Calculations with PET-OMat-S in UPET were carried out for 13 crystals of space group P4/mmm, and the resulting mean nearest-neighbour distance and Debye temperature are collected in the table.

| crystal | mean nearest-neighbour distance (Å) | elastic Debye temperature (K) |
|---|---|---|
| Mn2Al3Co | 2.537 | 580.76 |
| Lu2Ga8Cu | 2.761 | 256.02 |
| NbRu6Mo | 2.714 | 455.03 |
| Al4CuRh | 2.541 | 409.54 |
| CaCuO2 | 2.080 | 533.53 |
| FeSi2 | 2.353 | 676.55 |
| FeCoNi2 | 2.470 | 483.52 |
| HfInN2 | 2.316 | 346.20 |
| Ti2CoW | 2.651 | 344.02 |
| GaTlSeS | 2.790 | 162.77 |
| TaMn6PtN2 | 2.076 | 418.68 |
| Ni2AuSn | 2.707 | 255.07 |
| In4AuPd | 2.819 | 194.17 |

Of all entries, In4AuPd has the largest mean nearest-neighbour distance, at 2.819 Å, while TaMn6PtN2 has the smallest mean nearest-neighbour distance, at 2.076 Å. Mean nearest-neighbour distance and Debye temperature run roughly against each other: the crystals with a larger mean nearest-neighbour distance mostly have a lower Debye temperature. Exceptions exist, such as Mn2Al3Co compared with TaMn6PtN2. The mean nearest-neighbour distance of Mn2Al3Co (2.537 Å) is larger than that of TaMn6PtN2 (2.076 Å), but its Debye temperature (580.76 K) is higher than 418.68 K.